## Calculated shear modulus and density for crystals of two elements

This table records the calculated shear modulus and density for 18 crystals of two elements. All calculations were done with r2SCAN+SOC in VASP.

\begin{tabular}{lrrr}
\hline
crystal & structure & shear modulus (GPa) & density (g/cm³) \\
\hline
ScN & rock salt & 169.01 & 4.3 \\
TaP & I4\_1md & 125.08 & 11.2 \\
InN & rock salt & 111.23 & 8.4 \\
TaAs & I4\_1md & 101.75 & 12.2 \\
AlF3 & ReO3 type & 85.60 & 3.0 \\
YPt3 & Cu3Au type & 78.59 & 16.3 \\
ScAl3 & Cu3Au type & 77.82 & 3.1 \\
Mg2Si & antifluorite & 51.65 & 2.0 \\
ScF3 & ReO3 type & 43.55 & 2.6 \\
YSb & rock salt & 39.98 & 5.8 \\
InF3 & ReO3 type & 36.66 & 4.0 \\
YBi & rock salt & 35.92 & 7.9 \\
Ge3As4 & P-43m & 35.42 & 5.3 \\
YF3 & ReO3 type & 30.06 & 2.9 \\
InAs & wurtzite & 28.14 & 5.5 \\
ScIn3 & Cu3Au type & 25.04 & 7.1 \\
InSb & wurtzite & 21.90 & 5.6 \\
TlCl & rock salt & 6.75 & 6.0 \\
\hline
\end{tabular}

Of the crystals in the table, ScN had the highest shear modulus, at 169.01 GPa, and TlCl the lowest shear modulus, at 6.75 GPa. No clear connection between the density and the shear modulus was found in this set.